**Results table: band gap and effective hole mass of crystals that contain scandium**

For 8 crystals that contain scandium, the band gap and effective hole mass were calculated in FLEUR at the revPBE level and are listed below. All geometries come from an earlier relaxation with PBE. Unlike the other columns, the mean atomic mass is taken from the formula rather than calculated. Calculated with revPBE, band gaps are usually smaller than those measured.

```
crystal           band gap (eV)  hole mass (mₑ)  mean atomic mass (u)
ScAlO3 (R-3c)             3.952           0.936                 23.99
YScAl2O6 (R32)            4.034           0.956                 28.38
YScAlN3 (C2/c)            0.636           0.402                 33.81
Sc3InN4 (Cmmm)            0.830           0.442                 38.21
Sc3InN4 (C2/m)            1.029           0.584                 38.21
Y2ScAlN4 (P2/m)           0.348           0.367                 38.22
ScAlIn2N4 (P2/m)          0.781           0.469                 44.70
ScInN2 (R-3m)             1.905           0.424                 46.95
```

Crystals with a larger band gap mostly have a larger effective hole mass as well, though not in every case. Compare ScInN2 with ScAlIn2N4. The band gap of ScInN2 is larger (1.905 eV against 0.781 eV), yet its effective hole mass (0.424 mₑ) is smaller than that of ScAlIn2N4 (0.469 mₑ).